For 12 crystals of space group R-3m, we calculated the birefringence, elastic constant C12 and refractive index with PBE, using VASP, and the results are collected in the table below.

```
crystal    birefringence, extraordinary less ordinary index  C12 (GPa)  long-wavelength refractive index
AlAuO2                                               -0.615      92.10                             2.858
MgGeN2                                               -0.220     108.01                             2.526
AlAgO2                                               -0.088      80.36                             2.409
NaAlO2                                               -0.065      89.62                             1.724
NaAgCl2                                              -0.060      26.86                             1.832
CsNaF2                                               -0.027      24.41                             1.495
NaInF4                                               -0.023      63.16                             1.526
BaSrF4                                                0.003      42.35                             1.508
KYF4                                                  0.007      44.99                             1.476
CdSnF4                                                0.032      67.47                             1.850
ScAl2InN4                                             0.040     125.06                             2.781
InAlN2                                                0.142     127.91                             2.752
```

The elastic constant C12 ranges from 24.41 GPa for CsNaF2 up to 127.91 GPa for InAlN2. In general, the elastic constant C12 is higher where the refractive index is higher, although the trend is not strict. The trend does not hold for AlAuO2 and InAlN2. Although the refractive index of AlAuO2, 2.858, is higher than that of InAlN2, 2.752, its elastic constant C12 is lower, at 92.10 GPa against 127.91 GPa. For the 3 crystals that contain nitrogen, the mean elastic constant C12 comes to 120.33 GPa, against 59.04 GPa for all others.